Films with (11-20) faces that contain silicon: mean nearest-neighbour distance and density of states near the Fermi level

What follows are calculated mean nearest-neighbour distance and density of states near the Fermi level for 10 films with (11-20) faces that contain silicon. I did the calculations in Quantum ESPRESSO at the PBE level.

| crystal | crystal structure | film | mean nearest-neighbour distance (Å) | DOS within 0.2 eV of the Fermi level (states/eV per atom) |
|---|---|---|---|---|
| WSiC2(11-20) | R3m | 9.3 Å | 1.91 | 0.4 |
| CoAuSi4(11-20) | R-3m | 5.9 Å | 2.31 | 0.5 |
| MoSi3C4(11-20) | P3m1 | 7.8 Å | 1.86 | 0.3 |
| Y3Ga4Si2(11-20) | – | 13 Å, Si at the surface | 2.67 | 0.5 |
| CaSi2(11-20) | – | 10 Å, Ca at the surface | 2.63 | 0.3 |
| TiSiN2(11-20) | R-3m | 8.3 Å | 1.94 | 0.4 |
| LuSi2(11-20) | P6/mmm | 6.1 Å | 2.56 | 0.4 |
| Ca3La2Si10(11-20) | – | 10 Å, La at the surface | 2.62 | 0.3 |
| Sr2Ca3Si10(11-20) | – | 10 Å, Sr at the surface | 2.63 | 0.2 |
| NbSiC2(11-20) | R3m | 4.8 Å | 1.89 | 0.3 |

The spread in mean nearest-neighbour distance is set by Y3Ga4Si2(11-20), at 2.67 Å, and MoSi3C4(11-20), at 1.86 Å. Mean nearest-neighbour distance and density of states near the Fermi level don't seem to be connected here in any obvious way.